# Calculated mean nearest-neighbour distance, density and formation energy of crystals of space group Pmn2_1

Using UPET 0.3.1 with PET-OMAD-S, the mean nearest-neighbour distance, density and formation energy were calculated for 12 crystals of space group Pmn2_1, and the results are gathered in the table. The mean atomic mass is included for reference. It follows from the formula and is not an outcome of the calculations.

```
crystal	mean atomic mass (u)	mean nearest-neighbour distance (Å)	density (g/cm³)	formation energy (eV/atom)
Al3AsP2	36.3	2.38	2.839	-0.5197
Li2CdSnS4	46.7	2.41	3.469	-0.8702
LiCuBr2	57.6	2.44	4.155	-0.9721
ZnBeSe2	58.1	2.27	4.957	-0.7260
Ge7Sn	78.4	2.48	5.378	0.0324
GaInSb2	107.0	2.69	5.650	-0.0836
MgHg2S3	86.9	2.49	5.941	-0.5959
GePbSeS	97.7	2.69	6.740	-0.3807
HfTiSi2	70.6	2.51	7.509	-0.8707
PdPtSiGe	100.6	2.47	10.898	-0.5999
WBiP	141.3	2.53	11.459	0.2682
PdPtGe2	111.7	2.48	11.600	-0.5235
```

Among these crystals, PdPtGe2 has the highest density at 11.600 g/cm³, while Al3AsP2 has the lowest at 2.839 g/cm³. Looking down the table, the crystals with a higher density mostly show a higher mean atomic mass as well. Still, there are departures from the trend, such as HfTiSi2 and GaInSb2. Here HfTiSi2 has the higher density, at 7.509 g/cm³ against 5.650 g/cm³, while its mean atomic mass is lower, at 70.6 u against 107.0 u. Although the atoms of GaInSb2 are heavier than those of HfTiSi2, GaInSb2 is less dense. Its volume per atom of 31.45 Å³, compared with 15.62 Å³ for HfTiSi2, explains this fully, because density is mean atomic mass over volume per atom. Of the crystals in the table, 4 contain germanium. Their mean density is 8.654 g/cm³, against 5.747 g/cm³ for the others.